### Calculated density of states near the Fermi level and work function for films with (10-10) faces

WC calculations with SIESTA 5.4.2 were performed for 14 films with (10-10) faces, and the resulting density of states near the Fermi level and work function are given in the table. Prior to these calculations, all structures were relaxed with PBE.

```
crystal,crystal structure,film,DOS within 0.2 eV of the Fermi level (states/eV per atom),work function (eV)
NiPd5(10-10),P-3m1,4.8 Å,1.8,5.1
PdTe2(10-10),CdI2 type,7.1 Å,0.3,4.8
PtSb(10-10),NiAs type,7.3 Å,0.7,4.6
Ni2Ge3(10-10),P-3m1,3.5 Å,0.8,4.6
MnNiTe2(10-10),P-3m1,3.5 Å,0.7,4.5
ZnCo(10-10),NiAs type,6.8 Å,0.9,4.4
VWN2(10-10),P-3m1,9.7 Å,0.5,4.3
CoSn(10-10),P6/mmm,6.1 Å,1.2,4.1
ZrHf2C3(10-10),P-3m1,11.4 Å,0.5,3.5
Zr2HfN3(10-10),P-3m1,8.4 Å,0.5,3.3
Mg2Zn(10-10),P-62m,4.6 Å,0.6,3.1
Na2AgSn(10-10),P6_3/mmc,8.4 Å,0.7,2.8
ZrN(10-10),NiAs type,5.5 Å,0.4,2.7
YAlNi(10-10),P-62m,6.0 Å,0.9,2.4
```

The upper end of the work function range is occupied by NiPd5(10-10) (5.1 eV) and the lower end by YAlNi(10-10) (2.4 eV). Within this table, the density of states near the Fermi level shows no systematic dependence on the work function.